The table lists the minimum direct gaps of 9 crystals of two elements, which we calculate with HSEsol in the unnamed plane-wave code. Before these calculations, we relax the crystal structures with PBEsol. The column for the mean atomic mass follows from each formula and needs no calculation.

```
crystal          minimum direct gap (eV)  mean atomic mass (u)
Ag2O (Pn-3m)                         1.2                  77.2
GeO2 (rutile)                        3.5                  34.9
SnO2 (rutile)                        2.6                  50.2
SiO2 (rutile)                        7.5                  20.0
SnO2 (Pbcn)                          2.9                  50.2
HfO2 (Pbca)                          6.0                  70.2
CaF2 (Pmc2_1)                        8.9                  26.0
TiO2 (P4_2/mnm)                      3.4                  26.6
TiO2 (rutile)                        3.4                  26.6
```

Among the crystals, CaF2 reaches the largest minimum direct gap with 8.9 eV, while Ag2O shows the smallest minimum direct gap with 1.2 eV. The table shows a tendency for the mean atomic mass to decrease as the minimum direct gap increases.

HfO2 departs from this tendency. Its minimum direct gap is larger than that of TiO2 (P4_2/mnm) (6.0 eV against 3.4 eV), but its mean atomic mass is higher (70.2 u against 26.6 u). Going down the group in the series SiO2 7.5 eV, GeO2 3.5 eV, SnO2 (rutile) 2.6 eV, we see the minimum direct gap decrease step by step.